We calculated the net spin moment per atom and magnetocrystalline anisotropy per volume of 9 crystals that contain manganese with LDA, using GPAW. The results are shown in the table below. Before these calculations, the crystal structures had been relaxed with PBEsol.

| crystal | structure | net moment per atom (μB) | magnetic anisotropy per volume, positive for an easy axis (MJ/m³) |
|---|---|---|---|
| RbMnSb | P4/nmm | 0.0 | 0.9 |
| KMnSb | P4/nmm | 0.0 | 0.9 |
| SrMnSO6 | P312 | 0.3 | 0.3 |
| SrMnSeO6 | P312 | 0.3 | 0.2 |
| Mn3Al | Cu3Au type | 1.0 | 0.0 |
| MnIr3 | Cu3Au type | 0.4 | 0.0 |
| Mn3FeIr12 | Im-3m | 0.4 | 0.0 |
| BaSrMn2F12 | R-3m | 0.4 | −0.1 |
| CaMn2Bi2 | P-3m1 | 1.5 | −7.7 |

In this table, a higher magnetocrystalline anisotropy per volume mostly comes with a smaller net spin moment per atom. We should read this as a tendency, since not every pair of crystals follows it. We can see an exception when we compare Mn3Al with BaSrMn2F12. Mn3Al has the higher magnetocrystalline anisotropy per volume (0.0 MJ/m³ against -0.1 MJ/m³), and yet its net spin moment per atom of 1.0 μB is larger than the 0.4 μB of BaSrMn2F12.